Using SIESTA and RPBE, we calculated the band gap, effective hole mass and effective electron mass for 18 crystals that contain oxygen, and the table shows the results. For the geometry, an earlier relaxation with PBE was used. The mean atomic mass is not a calculated result. It follows directly from each crystal's formula.

| crystal | structure | band gap (eV) | mean atomic mass (u) | hole mass (mₑ) | electron mass (mₑ) |
|---|---|---|---|---|---|
| Zn2GeSnO6 | R3 | 1.8 | 42 | 2.46 | 0.20 |
| Al2GaInO6 | R3 | 3.0 | 33 | 1.84 | 0.29 |
| Mg5HgO6 | P2/m | 1.6 | 35 | 1.16 | 0.30 |
| ZrHfPb2O6 | P4mm | 2.3 | 78 | 0.65 | 0.33 |
| Zr2HfSnPb4O12 | I4mm | 2.3 | 75 | 0.83 | 0.34 |
| LuAl2GaO6 | R3 | 3.7 | 39 | 3.07 | 0.36 |
| Sr3Hf2SnO9 | P4/mmm | 2.7 | 59 | 1.39 | 0.42 |
| ZrSnPb2O6 | P4mm | 2.1 | 72 | 1.26 | 0.43 |
| ScInO3 | C2/m | 2.8 | 42 | 2.77 | 0.43 |
| BaSr2P2O8 | R-3m | 5.5 | 39 | 2.16 | 0.43 |
| CsLaNb2O7 | P4/mmm | 1.5 | 52 | 1.55 | 0.51 |
| Ca2TaSbO6 | I4/m | 1.7 | 48 | 0.38 | 0.54 |
| Ta2O5 | Pmm2 | 1.9 | 63 | 1.84 | 0.57 |
| Ba2ZrTiO6 | P4/mmm | 2.2 | 51 | 1.31 | 0.63 |
| ZrO2 | fluorite | 3.3 | 41 | 0.71 | 0.81 |
| HfTi2Sn3O9 | P4mm | 0.9 | 52 | 0.56 | 1.11 |
| NaLiTaNbO6 | R3 | 3.2 | 40 | 3.25 | 1.36 |
| Li4TiS3O | Cmc2_1 | 1.8 | 21 | 1.08 | 2.95 |

- No crystal in the table exceeds the effective electron mass of Li4TiS3O, at 2.95 mₑ, and none falls below that of Zn2GeSnO6, at 0.20 mₑ.
- Sorting the crystals by effective hole mass does not bring any clear order to their effective electron masses.
- The 3 crystals that contain titanium have a mean effective electron mass of 1.56 mₑ, compared with 0.49 mₑ for the rest.